For 10 films that contain strontium, the surface energy and ionisation energy were computed with PBEsol in VASP, and the results appear in the table.

| crystal | crystal structure | film | surface energy (J/m²) | ionisation energy (eV) |
|---|---|---|---|---|
| Rb5Sr2Bi3(100) | I4/mmm | 11.7 Å | 0.29 | 2.5 |
| K5Sr2As3(100) | I4/mmm | 10.8 Å | 0.38 | 2.5 |
| BaSrNF(11-20) | R3m | 3.8 Å | 0.53 | 2.0 |
| SrCdSnH2(11-20) | P3m1 | 14.2 Å | 0.60 | 4.1 |
| SrNi2As2(101) | I4/mmm | 3.8 Å | 0.89 | 4.8 |
| SrF2(311) | fluorite | 10.4 Å | 0.92 | 6.9 |
| SrAlGeH(11-20) | P3m1 | 8.5 Å | 0.98 | 4.0 |
| SrTiO3(100) | I4/mcm | 5.5 Å | 0.98 | 5.5 |
| SrBi2O6(11-20) | P-31m | 8.4 Å | 1.02 | 6.9 |
| Sr2LiReO6(100) | I4/m | 11.0 Å | 1.14 | 5.6 |

Among the 3 crystals that contain oxygen, the ionisation energy averaged 6.0 eV, against 3.8 eV among the rest. Broadly, the crystals with the higher surface energies were also those with the higher ionisation energies. One exception was SrAlGeH(11-20) compared with SrNi2As2(101). Its surface energy was higher, at 0.98 J/m² versus 0.89 J/m², but its ionisation energy, at 4.0 eV, was lower than the 4.8 eV of SrNi2As2(101).